## Values of band gaps for crystals that contain magnesium

Below are 8 crystals that contain magnesium with their band gaps. The values come from calculations with vdW-DF, run in SIESTA. Before these calculations, all crystal structures had been relaxed with PBEsol. The mean atomic mass was not calculated with the other values. It is taken from the formula.

| crystal | mean atomic mass (u) | band gap (eV) |
|---|---|---|
| Mg2FeH6 (Fm-3m) | 12.3 | 2.05 |
| Mg3RuC4 (Immm) | 27.8 | 0.00 |
| MgZnCu2O4 (Pm) | 35.1 | 0.00 |
| MgZn3O4 (P3m1) | 35.6 | 1.67 |
| MgHfTiO5 (Amm2) | 41.3 | 3.12 |
| MgZnSn2O4 (Pm) | 48.9 | 1.71 |
| MgCdGe2P4 (I-4) | 50.7 | 1.50 |
| Mg4Sb2O (I4/mmm) | 51.0 | 0.32 |

MgZnCu2O4 and MgZn3O4 nearly match in mean atomic mass, at 35.1 u and 35.6 u. They differ clearly in band gap, at 0.00 eV and 1.67 eV. In this table, the mean atomic mass does not clearly track the band gap.